Computed ionisation energy, minimum direct gap and electron affinity for a set of films with (001) faces

Calculated values of ionisation energy, minimum direct gap and electron affinity are reported here for 11 films with (001) faces. They were obtained with GPAW at the r2SCAN level. The atomic positions and cell parameters used were those obtained from a previous PBEsol relaxation.

| crystal | crystal structure | film | ionisation energy (eV) | minimum direct gap (eV) | electron affinity (eV) |
|---|---|---|---|---|---|
| NaBH4(001) | P4_2/nmc | 5.8 Å | 7.121 | 6.601 | 0.5 |
| NaH(001) | rock salt | 7.2 Å | 4.370 | 4.807 | 0.6 |
| CsI(001) | rock salt | 7.6 Å | 5.704 | 4.713 | 1.0 |
| HfO2(001) | – | 8 Å, O at the surface | 7.558 | 4.667 | 2.9 |
| KH(001) | – | 11 Å, K at the surface | 4.027 | 4.074 | 0.4 |
| InAuCl2(001) | – | 9 Å, Au at the surface | 6.574 | 3.406 | 3.6 |
| BiVO4(001) | I4_1/a | 5.8 Å | 7.565 | 3.015 | 4.6 |
| AgCl(001) | rock salt | 10.9 Å | 5.621 | 2.739 | 4.0 |
| GaN(001) | – | 8 Å, Ga at the surface | 4.857 | 2.327 | 4.1 |
| InCl(001) | – | 9 Å, In at the surface | 5.239 | 2.096 | 3.3 |
| Ge(001) | P4_32_12 | 8.8 Å, H-capped | 5.316 | 1.813 | 3.6 |

In most cases, a crystal whose minimum direct gap is larger has an electron affinity that is smaller. The trend does not hold for BiVO4(001) and Ge(001). The minimum direct gap is larger for BiVO4(001) (3.015 eV) than for Ge(001) (1.813 eV), but the electron affinity of BiVO4(001), 4.6 eV, is larger than the 3.6 eV of Ge(001).

NaBH4(001) shows the largest minimum direct gap of all entries, 6.601 eV. At the other end of the range lies Ge(001), with 1.813 eV. Although the minimum direct gap is nearly identical for CsI(001) (4.713 eV) and HfO2(001) (4.667 eV), their electron affinities differ markedly, at 1.0 eV and 2.9 eV. The 3 crystals that contain hydrogen have a mean minimum direct gap of 5.161 eV, compared with 3.097 eV for the remainder.